# Calculated mean nearest-neighbour distance and formation energy for crystals of 5 elements

This entry collects mean nearest-neighbour distance and formation energy of 8 crystals of 5 elements. We calculated everything with PET-OMat-S, using UPET 0.3.1.

| crystal | structure | mean nearest-neighbour distance (Å) | formation energy (eV/atom) |
|---|---|---|---|
| Na3LiScNbN4 | Pm | 2.1924 | -0.657 |
| LuYSc8Ga2N12 | C2/m | 2.2383 | -1.564 |
| Al2In3BSb3P3 | P31m | 2.3465 | -0.116 |
| Ga4Ag4TeSeS6 | P1 | 2.4098 | -0.465 |
| CoPd4PtSiGe2 | Pm | 2.4493 | -0.420 |
| Al2Ga3SbAs3P | Cm | 2.4682 | -0.330 |
| Al3In3SbAs2P3 | P31m | 2.5294 | -0.276 |
| Ti2Al2CoNiRh2 | Cmmm | 2.5813 | -0.705 |

Sorting by formation energy leaves the mean nearest-neighbour distance column without any clear trend.

Whether all of these crystals can be made is not something these calculations tell us, and some of them exist only on paper.